**Computed band gap, electron affinity and ionisation energy of films that contain antimony**

Computed values of the band gap, electron affinity and ionisation energy are given for 16 films that contain antimony. We used PBE within Quantum ESPRESSO 7.5.

```
crystal,crystal structure,film,band gap (eV),electron affinity (eV),ionisation energy (eV)
BaCd2Sb2(11-20),P-3m1,9.7 Å,0.7,3.143,3.81
In2BiSb(11-20),–,"7 Å, Bi at the surface",0.2,4.139,4.37
GaSb(110),zinc blende,17.6 Å,0.4,4.086,4.46
In3SbAs2(110),–,"13 Å, Sb at the surface",0.3,4.258,4.51
InB2Sb3(100),Imm2,7.9 Å,0.3,4.304,4.58
GaBSb2(11-20),R3m,8.1 Å,0.3,4.305,4.61
Ga2In3Sb4As(11-20),R3m,6.8 Å,0.3,4.340,4.67
InAlSb2(11-20),R3m,6.8 Å,0.2,4.585,4.77
Ga3SbAs2(11-20),P3m1,8.4 Å,0.9,3.933,4.79
GaInSb2(11-20),R3m,4.5 Å,1.0,3.825,4.83
Ga2In2SbAsN2(11-20),–,"8 Å, Sb at the surface",0.4,4.425,4.84
Al5SbAs3P(010),Imm2,4.1 Å,1.4,3.663,5.03
AlGa2SbP2(11-20),P3m1,8.1 Å,1.0,4.056,5.05
BiSb3Te4S2(010),Cm,8.3 Å,1.1,3.957,5.05
Al4GaSb2As3(11-20),R3m,4.2 Å,1.6,3.687,5.33
AlGaSbP(11-20),R3m,4.1 Å,1.7,3.671,5.34
```

At 4.585 eV, InAlSb2(11-20) shows the largest electron affinity of the set. BaCd2Sb2(11-20) shows the smallest, with 3.143 eV. A larger band gap usually goes with a smaller electron affinity in this set. The trend does not hold for Ga2In2SbAsN2(11-20) and In2BiSb(11-20). Ga2In2SbAsN2(11-20) has a band gap of 0.4 eV, which is larger than the 0.2 eV of In2BiSb(11-20). Its electron affinity of 4.425 eV is still larger than the 4.139 eV of In2BiSb(11-20). The 7 crystals that contain indium have a mean electron affinity of 4.268 eV. The remaining crystals average 3.833 eV.